# Computed electron affinity, ionisation energy, mean nearest-neighbour distance and minimum direct gap for sheets that contain cadmium

For 11 sheets that contain cadmium, the electron affinity, ionisation energy, mean nearest-neighbour distance and minimum direct gap were calculated with rev-vdW-DF2. The calculations were performed with VASP, and the results are collected in the table.

| crystal | form | electron affinity (eV) | ionisation energy (eV) | mean nearest-neighbour distance (Å) | minimum direct gap (eV) |
|---|---|---|---|---|---|
| CdBr2 | 2 layers | 4.45 | 7.4 | 2.80 | 2.9 |
| CdI2 | single layer | 4.12 | 6.5 | 3.01 | 2.6 |
| Cd3Br4Cl2 | single layer | 4.22 | 7.5 | 2.73 | 3.3 |
| CdPbBr4 | 2 layers | 4.25 | 6.9 | 2.86 | 3.0 |
| CdCl2 | 2 layers | 4.51 | 8.1 | 2.66 | 3.6 |
| Zn3CdCl8 | single layer | 3.78 | 8.0 | 2.50 | 4.2 |
| CdPSe3 | single layer | 4.50 | 5.8 | 2.34 | 1.6 |
| CdMoTeO6 | 2 layers | 5.16 | 8.2 | 1.88 | 3.1 |
| CdSnCl4 | 2 layers | 4.05 | 7.0 | 2.70 | 3.3 |
| CdPTe3 | 2 layers | 4.71 | 5.3 | 2.54 | 0.6 |
| CdSnP2S6 | single layer | 3.97 | 5.9 | 2.20 | 2.1 |

The minimum direct gap ranges from 0.6 eV for CdPTe3 to 4.2 eV for Zn3CdCl8. Where the ionisation energy is higher, the minimum direct gap is mostly larger too. Counter to this tendency, the minimum direct gap of CdMoTeO6 (3.1 eV) is smaller than that of Zn3CdCl8 (4.2 eV), even though the ionisation energy of CdMoTeO6 is higher (8.2 eV vs 8.0 eV). When the crystals are divided according to whether they contain phosphorus, the mean minimum direct gap is 1.4 eV for the 3 that do and 3.2 eV for those that do not.